The table gives the volume per atom, bulk modulus and transverse speed of sound of 12 crystals that contain arsenic, all of which I computed at the r2SCAN+rVV10 level using the unnamed code. The calculations say nothing about whether each of these crystals can be produced, and some have so far only been described on paper.

```
crystal               volume per atom (Å³)  bulk modulus (GPa)  transverse speed of sound (km/s)
RbPb2AsBr2 (P-6m2)                  32.886               31.80                             1.494
Al3In3Bi3As2P (Cm)                  29.366               53.43                             2.128
Al3In3Bi3AsP2 (Cm)                  28.883               54.65                             2.171
In4As3P (Amm2)                      27.435               62.74                             2.349
In3As2P (P3m1)                      27.210               63.69                             2.383
GaInAs2 (R3m)                       25.302               65.34                             2.544
GaInAs2 (P-4m2)                     25.221               66.46                             2.558
GaInAs2 (Amm2)                      25.187               66.09                             2.565
AlGaSbAs (R3m)                      25.567               65.32                             2.865
GaAlAs2 (P-4m2)                     22.624               76.29                             3.188
MgSiAsP (I2_12_12_1)                21.909               73.21                             3.377
Al4As3P (Amm2)                      22.125               80.94                             3.681
```

As a rule, though not without exceptions, the crystals with a larger volume per atom are those whose bulk modulus is lower. An exception: GaInAs2 (P-4m2) has a larger volume per atom than GaInAs2 (Amm2) (25.221 Å³ against 25.187 Å³), yet its bulk modulus of 66.46 GPa is higher than the 66.09 GPa of GaInAs2 (Amm2). The bulk modulus ranges from 31.80 GPa for RbPb2AsBr2 to 80.94 GPa for Al4As3P.